This table lists the formation energy and volume per atom of 10 crystals of space group P3m1 that contain nitrogen, calculated with AM05 in SIESTA. The mean atomic mass is determined by the formula and is therefore independent of the method used.

\begin{tabular}{lrrr}
\hline
crystal & mean atomic mass (u) & formation energy (eV/atom) & volume per atom (Å³) \\
\hline
HfMoN2 & 75.61 & -1.1314 & 10.7 \\
AlBN2 & 16.45 & -1.1481 & 8.2 \\
TiMoN2 & 42.96 & -1.2844 & 9.6 \\
GaBN2 & 27.14 & -0.6948 & 8.6 \\
NbMoN2 & 54.22 & -1.0238 & 10.2 \\
Ga2PN & 46.11 & -0.2583 & 15.8 \\
InBN2 & 38.41 & -0.0415 & 10.5 \\
HfTiNbN3 & 60.21 & -1.7936 & 10.5 \\
Cu2NCl & 44.14 & 0.2274 & 14.2 \\
In2PN & 68.66 & 0.0363 & 20.6 \\
\hline
\end{tabular}

A larger volume per atom goes, for most of the crystals, with a higher mean atomic mass. The tendency does not hold for Cu2NCl and HfTiNbN3. Although the volume per atom of Cu2NCl is larger (14.2 Å³ compared with 10.5 Å³), its mean atomic mass, 44.14 u, is lower than that of HfTiNbN3, 60.21 u. Moving down the group gives a volume per atom that increases without exception: AlBN2 8.2 Å³, GaBN2 8.6 Å³, InBN2 10.5 Å³.